**Band gap and ionisation energy in sheets that contain titanium, calculated values**

Each row gives one of 11 sheets that contain titanium, with the band gap and ionisation energy calculated with LDA in GPAW. All structures come from an earlier relaxation with PBE+D3(BJ).

```
crystal	form	band gap (eV)	ionisation energy (eV)
Hf2TiSnS8	single layer	0.357	6.446
TiSnSe4	2 layers	0.000	5.731
TiPtSnSe6	3 layers	0.410	5.607
TiSn2S6	2 layers	0.338	6.520
TiCdCl6	2 layers	1.875	7.931
ZrHf2TiS8	single layer	0.483	6.336
HfTiS4	2 layers	0.156	6.187
Hf3TiS8	2 layers	0.507	6.337
TiS3	single layer	0.188	5.595
TiNiCl6	2 layers	1.006	6.984
Ti2CO2	3 layers	0.822	6.982
```

The band gap and the ionisation energy mostly rise together across the table. ZrHf2TiS8 has a larger band gap than TiSn2S6 (0.483 eV against 0.338 eV). Its ionisation energy, at 6.336 eV, is nevertheless lower than the 6.520 eV of TiSn2S6. The highest ionisation energy is found for TiCdCl6 and the lowest for TiS3, with 7.931 eV and 5.595 eV.